## Results for nitrogen-doped crystals that contain oxygen: maximum atomic spin moment and gap between filled and empty levels

The maximum atomic spin moment and gap between filled and empty levels of 8 nitrogen-doped crystals that contain oxygen were computed at the PBE level with VASP. The table below gives the results.

| crystal | crystal structure | defect | max. spin moment of an atom (μB) | gap between filled and empty levels (eV) |
|---|---|---|---|---|
| TiSi2O6 | C2 | N-doped, cell of 36 atoms | 0.53 | 0.596 |
| SiGeO4 | C222_1 | N-doped, cell of 24 atoms | 0.56 | 1.048 |
| MgZnO2 | Cm | N-doped, cell of 32 atoms | 0.49 | 0.225 |
| NiSbO3 | R3 | N-doped, cell of 40 atoms | 1.45 | 0.136 |
| Sr2HfTiO6 | I4/m | N-doped, cell of 40 atoms | 0.48 | 0.486 |
| Lu2TaNbO8 | P2 | N-doped, cell of 24 atoms | 0.42 | 0.743 |
| LaHO | P4/nmm | N-doped, cell of 24 atoms | 0.42 | 0.000 |
| Ba2HfTiO6 | Amm2 | N-doped, cell of 40 atoms | 0.50 | 0.765 |

No clear relation between the gap between filled and empty levels and the maximum atomic spin moment appeared in this table.